# Results for crystals of the CsCl type: lattice parameter a and density

Below: lattice parameter a and density for 9 crystals of the CsCl type, as calculated with BLYP+D3(BJ) in VASP 6.6.1.

```json
[
  {"crystal": "CuPd", "a (Å)": 2.969, "density (g/cm³)": 10.8},
  {"crystal": "AlCu", "a (Å)": 2.911, "density (g/cm³)": 6.1},
  {"crystal": "KI", "a (Å)": 4.211, "density (g/cm³)": 3.7},
  {"crystal": "NaCl", "a (Å)": 3.398, "density (g/cm³)": 2.5},
  {"crystal": "LaIn", "a (Å)": 3.906, "density (g/cm³)": 7.1},
  {"crystal": "PbTe", "a (Å)": 4.079, "density (g/cm³)": 8.2},
  {"crystal": "BiS", "a (Å)": 3.577, "density (g/cm³)": 8.7},
  {"crystal": "TaTe", "a (Å)": 3.385, "density (g/cm³)": 13.2},
  {"crystal": "MgB", "a (Å)": 2.821, "density (g/cm³)": 2.6}
]
```

- The highest density in the table was found for TaTe, at 13.2 g/cm³. The lowest density was that of NaCl, at 2.5 g/cm³.
- In this table, knowing the lattice parameter a of a crystal said little about its density.
- NaCl and TaTe had nearly the same lattice parameter a (3.398 Å and 3.385 Å) but clearly different values of density (2.5 g/cm³ and 13.2 g/cm³).